In this section we compare 19 crystals of space group R3m. With SevenNet-l3i5+D3(BJ) in SevenNet, we calculate their mean nearest-neighbour distance, formation energy and density, which the table lists.

| crystal | mean nearest-neighbour distance (Å) | formation energy (eV/atom) | density (g/cm³) |
|---|---|---|---|
| In2CS | 2.2812 | 0.119 | 5.493 |
| Ga2CS | 2.0551 | -0.141 | 4.839 |
| InBPN | 1.8071 | -0.251 | 5.074 |
| Ga5As3P2 | 2.3901 | -0.347 | 4.878 |
| BiSbS3 | 2.7301 | -0.412 | 5.908 |
| GaBPN | 1.7526 | -0.444 | 4.452 |
| GaAlP2 | 2.3512 | -0.504 | 3.271 |
| Al2CS | 2.0272 | -0.514 | 2.673 |
| ScAgTe2 | 2.7721 | -0.765 | 5.939 |
| RbClO3 | 1.8159 | -0.838 | 3.147 |
| Mg2PCl | 2.4391 | -0.905 | 2.000 |
| LiNO3 | 1.4149 | -0.929 | 1.997 |
| K2SI3Br3 | 2.8746 | -0.982 | 3.996 |
| LiLaH2F2 | 2.1073 | -2.033 | 4.162 |
| YAgI2F2 | 2.5151 | -2.109 | 5.287 |
| MgZnAlGa3O8 | 1.9585 | -2.236 | 5.211 |
| NaYI2F2 | 2.5588 | -2.529 | 4.395 |
| Ba3TaNbO8 | 2.0480 | -2.948 | 5.864 |
| BaTiO3 | 2.0673 | -3.183 | 5.894 |

The formation energy ranges from -3.183 eV/atom for BaTiO3 up to 0.119 eV/atom for In2CS. We find no clear connection between the mean nearest-neighbour distance and the formation energy of these crystals. If we split the table, the 3 crystals that contain fluorine reach a mean formation energy of -2.224 eV/atom, and the rest reach -0.955 eV/atom.